This table holds calculated values of mean nearest-neighbour distance and lattice parameter b for 9 crystals of space group P1 that contain sulfur. The calculations used rVV10 and were run in the unnamed code.

```
crystal   mean nearest-neighbour distance (Å)   b (Å)
ZrSeS                                  2.6301  6.5139
Ti3Te4S2                               2.5985  6.3190
W3Te4S2                                2.5841  5.9939
SbTeS2                                 2.5182  6.4624
Zn5HgS6                                2.3777  6.6743
ZnHg2S3                                2.3758  6.9655
Zn2HgS3                                2.3685  6.9868
AsTeS2                                 2.3599  5.9925
PTeS2                                  2.2424  6.0780
```

Sorting the crystals by mean nearest-neighbour distance gives no recognizable pattern in the lattice parameter b. Each step in PTeS2 2.2424 Å, AsTeS2 2.3599 Å, SbTeS2 2.5182 Å takes one element one period further down its group, and each step raises the mean nearest-neighbour distance. At the top of the mean nearest-neighbour distance range stands ZrSeS with 2.6301 Å. At the bottom stands PTeS2 with 2.2424 Å.